The table below lists the shear modulus and formation energy of 11 crystals that contain tin, all calculated with PBEsol in ABINIT.

| crystal | shear modulus (GPa) | formation energy (eV/atom) |
|---|---|---|
| Si3SnO8 (Pmmm) | 155.0 | -2.3538 |
| BaSnO3 (cubic perovskite) | 96.7 | -2.2638 |
| Hf3TiNi4Sn4 (P-43m) | 80.8 | -0.6472 |
| LiMgRhSn (F-43m) | 47.2 | -0.5388 |
| Si5Sn3 (P-4m2) | 40.8 | 0.1417 |
| SnS (rock salt) | 33.2 | -0.4659 |
| SnSe (rock salt) | 33.0 | -0.4501 |
| SnPb2SeS2 (P-3m1) | 32.1 | -0.5130 |
| SnSiO4 (F-43m) | 22.2 | -1.9882 |
| RbSnF3 (cubic perovskite) | 15.3 | -2.4120 |
| Cs4SnS4 (P-43m) | 6.9 | -1.0283 |

We find no clear pattern linking the formation energy to the shear modulus in this set. If we separate out the 3 crystals that contain oxygen, their mean shear modulus comes to 91.3 GPa, compared with 36.2 GPa for the rest. The highest shear modulus in the table belongs to Si3SnO8, at 155.0 GPa, and the lowest to Cs4SnS4, at 6.9 GPa.